### Table of point defects in crystals that contain antimony with outward shift of the neighbours, maximum gap near the Fermi level and maximum shift of a host atom

Below are outward shift of the neighbours, maximum gap near the Fermi level and maximum shift of a host atom for 13 point defects in crystals that contain antimony. All numbers come from our own PBE calculations in VASP.

```
crystal      crystal structure                                                      defect  mean outward shift of neighbours (Å)  max. gap near the Fermi level (eV)  max. shift of a host atom (Å)
SbP                          –                         Sb vacancy, sheet, cell of 31 atoms                                  0.09                                 0.2                           0.67
Sb2As2Te5Se                 Cm                  Te vacancy (site 3 of 5), cell of 29 atoms                                 −0.05                                 0.2                           0.60
AlInSbAs                  Pmm2                         As-on-In antisite, cell of 32 atoms                                 −0.02                                 0.2                           0.09
Na2MnZnSb2               P-4m2                                Zn vacancy, cell of 23 atoms                                 −0.06                                 0.3                           0.26
AlGa4Sb4P                   Cm                  Sb vacancy (site 3 of 4), cell of 29 atoms                                 −0.16                                 0.3                           0.77
BiSbTe2Se                    –          Sb vacancy (next to 6 Te), sheet, cell of 19 atoms                                 −0.45                                 0.4                           2.43
Al2SbAs                    R3m                         As-on-Sb antisite, cell of 28 atoms                                 −0.15                                 0.5                           0.15
Sb4Te5Se                     –    Se-on-Te antisite (site 2 of 3), sheet, cell of 20 atoms                                 −0.03                                 0.5                           0.06
BiSb3Te3Se3                  –    Se-on-Te antisite (site 3 of 3), sheet, cell of 20 atoms                                 −0.03                                 0.5                           0.05
Al2SbP                     R3m  Sb-on-Al antisite (next to 3 P and 1 Sb), cell of 28 atoms                                  0.26                                 0.5                           0.34
BiSbTe3                      –                  Sb-on-Bi antisite, sheet, cell of 35 atoms                                 −0.06                                 0.7                           0.10
Mg6SbAs3                    Cm                  Mg vacancy (site 6 of 6), cell of 29 atoms                                  0.05                                 0.7                           0.49
Al4SbAs3                  Amm2                 Al vacancy (next to 4 As), cell of 31 atoms                                 −0.10                                 0.9                           0.12
```

The outward shift of the neighbours does not follow the maximum shift of a host atom in any clear way here.